All minimum optical phonon frequency and elastic constant C12 values for the 13 crystals of space group P-6m2 that contain sulfur below were calculated in UPET 0.3.1 at the PET-OMat-S level.

| crystal | min. optical phonon at Γ (cm⁻¹) | C12 (GPa) |
|---|---|---|
| V2CuAuS4 | 40.6 | 23.3 |
| Ca3Se2S | 71.5 | 30.1 |
| Na6CS | 67.4 | 33.2 |
| Li6CS | 119.6 | 54.9 |
| BaLa3Sb3S | 40.0 | 55.8 |
| Y2MgSnS6 | -115.0 | 64.6 |
| Ti3SeS2 | 150.2 | 68.8 |
| VIn2CS | 23.8 | 73.5 |
| BaLa3P3S | 34.8 | 74.3 |
| Co2SeS | 82.5 | 76.4 |
| NaLi2CuS2 | -133.9 | 94.3 |
| TiWSN | 61.0 | 103.6 |
| TiMoCS | 89.4 | 110.7 |

Among the entries, TiMoCS has the highest elastic constant C12 at 110.7 GPa, while V2CuAuS4 has the lowest, at 23.3 GPa. The minimum optical phonon frequency and the elastic constant C12 show no clear relation to each other in this table. A mean elastic constant C12 of 94.4 GPa is found for the 3 crystals that contain titanium, against 58.0 GPa for all other entries. In the phonon table, negative frequencies stand for imaginary modes, and their presence means that the structure is not stable in the form given here.